### The formation energy, mean nearest-neighbour distance and density of crystals that contain tellurium

We calculated the formation energy, mean nearest-neighbour distance and density of 9 crystals that contain tellurium. The calculations used PBEsol and were run in GPAW.

| crystal | structure | formation energy (eV/atom) | mean nearest-neighbour distance (Å) | density (g/cm³) |
|---|---|---|---|---|
| Zn4TeSe3 | P3m1 | -0.58 | 2.461 | 5.5 |
| Mg2Ag4SiGeTe8 | C2 | -0.22 | 2.641 | 5.4 |
| Al2Ga2CdHgTe8 | C2 | -0.34 | 2.659 | 5.7 |
| GaCuTe2 | P4/mmm | -0.09 | 2.770 | 7.4 |
| GaAuTe2 | P-3m1 | -0.09 | 2.877 | 9.0 |
| ZnPbTe2 | R-3m | -0.23 | 2.945 | 8.0 |
| Pb3TeSeS | P3m1 | -0.47 | 3.032 | 8.2 |
| Sn4Pb2Te3Se3 | P2/m | -0.38 | 3.034 | 7.2 |
| CdPb3Te3Se | Pmmm | -0.36 | 3.052 | 8.2 |

As a tendency, the density is higher in crystals whose mean nearest-neighbour distance is larger. Sn4Pb2Te3Se3 and GaAuTe2 break the tendency. With 3.034 Å, Sn4Pb2Te3Se3 has a larger mean nearest-neighbour distance than GaAuTe2, which has 2.877 Å. Yet the density of Sn4Pb2Te3Se3, 7.2 g/cm³, is lower than that of GaAuTe2, 9.0 g/cm³. The density ranges from 5.4 g/cm³ for Mg2Ag4SiGeTe8 to 9.0 g/cm³ for GaAuTe2. The 4 crystals that contain lead have a mean density of 7.9 g/cm³. The others have a mean of 6.6 g/cm³.

Calculations of this kind do not tell us whether each crystal can be made. Some of them exist only on paper.